We calculated the elastic constant C11, Young's modulus and minimum optical phonon frequency of 8 crystals that contain copper with PET-OMat-S, using UPET 0.3.1, and collect the results in the table below.

<table>
<tr><th>crystal</th><th>C11 (GPa)</th><th>Young's modulus (GPa)</th><th>min. optical phonon at Γ (cm⁻¹)</th></tr>
<tr><td>Co7Cu3 (P3m1)</td><td>294</td><td>195.27</td><td>38</td></tr>
<tr><td>Sr2CrCuO4 (P4/mmm)</td><td>244</td><td>162.74</td><td>115</td></tr>
<tr><td>CuAgPt (P3m1)</td><td>255</td><td>143.67</td><td>65</td></tr>
<tr><td>AlInCo2Cu2 (P-6m2)</td><td>192</td><td>102.18</td><td>-76</td></tr>
<tr><td>Al4NiCu3 (P4/mmm)</td><td>147</td><td>87.94</td><td>92</td></tr>
<tr><td>CoCu2AuSn4 (P3m1)</td><td>111</td><td>75.69</td><td>57</td></tr>
<tr><td>In4NiCu (P4/mmm)</td><td>99</td><td>73.28</td><td>67</td></tr>
<tr><td>CdCu2Pb (Heusler)</td><td>73</td><td>15.33</td><td>62</td></tr>
</table>

In general, the elastic constant C11 increases with the Young's modulus, so that a higher Young's modulus mostly goes along with a higher elastic constant C11. Comparing Sr2CrCuO4 and CuAgPt shows a deviation from this behaviour, since Sr2CrCuO4 combines a higher Young's modulus (162.74 GPa against 143.67 GPa) with an elastic constant C11 that is lower (244 GPa against 255 GPa). Of all entries, the elastic constant C11 is highest for Co7Cu3, at 294 GPa, and lowest for CdCu2Pb, at 73 GPa. The phonon frequencies listed in the table follow the usual convention, in which an imaginary frequency is reported as a negative number. Any such value implies that the structure is unstable in this form.